### Results for crystals that contain sulfur: density and mean nearest-neighbour distance

We calculated the density and mean nearest-neighbour distance of 10 crystals that contain sulfur with MACE-MPA-0, using MACE. The values are collected below.

```
crystal           structure  density (g/cm³)  mean nearest-neighbour distance (Å)
MgPbSeS                 R3m             5.94                               2.7998
ScAuTeS                 R3m             5.65                               2.5418
Ba2TaBiS6             Fm-3m             5.16                               2.7096
CaOsS3     cubic perovskite             5.20                               2.5485
InTlS2                 R-3m             6.42                               2.8161
PdPtS2                 Pmmm             7.89                               2.3420
Zn3Cd2S5                R3m             4.29                               2.3944
NbSO                 Pmn2_1             4.98                               2.1441
Cs2LaLuS4              C2/m             4.82                               2.9464
SnS2                 P6_222             2.70                               2.4417
```

Knowing the density of a crystal in this table says little about its mean nearest-neighbour distance. Of all entries, Cs2LaLuS4 reaches the largest mean nearest-neighbour distance with 2.9464 Å, while NbSO stays at 2.1441 Å, the smallest value listed.